### Computed ionisation energy, electron affinity and minimum direct gap across films that contain oxygen

I run HSE06@PBE calculations in GPAW for 9 films that contain oxygen, and the table shows the resulting ionisation energy, electron affinity and minimum direct gap. The geometries are those relaxed with PBE, a separate step with another method.

| crystal | crystal structure | film | ionisation energy (eV) | electron affinity (eV) | minimum direct gap (eV) |
|---|---|---|---|---|---|
| LaOF(110) | half-Heusler | 10.2 Å | 5.904 | 0.772 | 5.29 |
| LiO(11-20) | P6_3/mmc | 7.9 Å | 5.916 | 1.898 | 4.04 |
| Sr4As2O(100) | I4/mmm | 9.7 Å | 3.043 | 1.992 | 1.05 |
| ZrSiO4(001) | I4_1/a | 5.3 Å | 8.649 | 2.530 | 6.14 |
| Li2AlGaO4(010) | C2/m | 5.8 Å | 7.605 | 2.826 | 4.78 |
| HfO2(100) | rutile | 12.1 Å | 8.942 | 3.095 | 5.85 |
| ZnSO4(100) | I-4 | 5.0 Å | 9.645 | 3.503 | 6.19 |
| ZrHfSO3(010) | – | 10 Å, S at the surface | 7.664 | 3.957 | 3.83 |
| TaAlO4(110) | I4_1md | 9.2 Å | 9.201 | 4.226 | 4.97 |

On the whole, the electron affinity rises with the ionisation energy: where the ionisation energy is higher, the electron affinity tends to be larger too. HfO2(100) and ZrHfSO3(010) go against this: HfO2(100) has the higher ionisation energy (8.942 eV against 7.664 eV), yet its electron affinity is smaller, 3.095 eV against 3.957 eV. Of all the crystals here, TaAlO4(110) comes out with the largest electron affinity (4.226 eV), while LaOF(110) has the smallest (0.772 eV).